The table below gives the formation energies of 10 crystals of space group Immm, as calculated with PBEsol in GPAW. Unlike the other columns, the mean atomic mass follows from the formula and not from the calculations.

```
crystal    formation energy (eV/atom)  mean atomic mass (u)
ZrTiGe2O8                       -2.48                    34
TiNbMo2O8                       -2.40                    38
Hf2TiV2N5                       -1.53                    58
Na2PtS2                         -0.87                    61
LuTiB4                          -0.87                    44
ZnPb2S3                         -0.49                    96
W3MoSi8                         -0.48                    73
AgAu2                           -0.05                   167
Pt4Ru                            0.01                   176
ZnCd3                            0.05                   101
```

The formation energy and the mean atomic mass broadly rise together: the crystals with a higher formation energy mostly have a higher mean atomic mass. Against this tendency, LuTiB4 has a higher formation energy than Hf2TiV2N5 (-0.87 eV/atom against -1.53 eV/atom) and still a lower mean atomic mass (44 u against 58 u). The formation energy ranges from -2.48 eV/atom for ZrTiGe2O8 to 0.05 eV/atom for ZnCd3. For the 4 crystals that contain titanium, the mean formation energy is -1.82 eV/atom. For the remaining ones, it is -0.30 eV/atom.